Crystals of three elements: minimum direct gap and mean nearest-neighbour distance

For 9 crystals of three elements, the minimum direct gap and mean nearest-neighbour distance were calculated with r2SCAN, using the unnamed code, and are collected in the table that follows.

| crystal | minimum direct gap (eV) | mean nearest-neighbour distance (Å) |
|---|---|---|
| BeSnSb2 (I-42d) | 0.5 | 2.5576 |
| Pb3Te2S (P-3m1) | 1.0 | 3.1393 |
| LiInTe2 (I-42d) | 1.9 | 2.7793 |
| Zr2N2O (P2_1/m) | 1.9 | 2.0816 |
| ZnIn2O4 (spinel) | 1.9 | 2.0690 |
| Ca6SeS5 (P-62m) | 3.2 | 2.8586 |
| Ge2SiN4 (Pm) | 3.4 | 1.7818 |
| TlAsF6 (R-3) | 5.5 | 1.8959 |
| AlB2N3 (R3) | 5.8 | 1.6171 |

Of the crystals in the table, Pb3Te2S has the largest mean nearest-neighbour distance, at 3.1393 Å, and AlB2N3 the smallest, at 1.6171 Å. A general tendency may be observed here: the larger the minimum direct gap, the smaller, as a rule, the mean nearest-neighbour distance. One exception is Ca6SeS5. Its minimum direct gap of 3.2 eV exceeds the 0.5 eV of BeSnSb2, while its mean nearest-neighbour distance, at 2.8586 Å, is larger than that of BeSnSb2, at 2.5576 Å.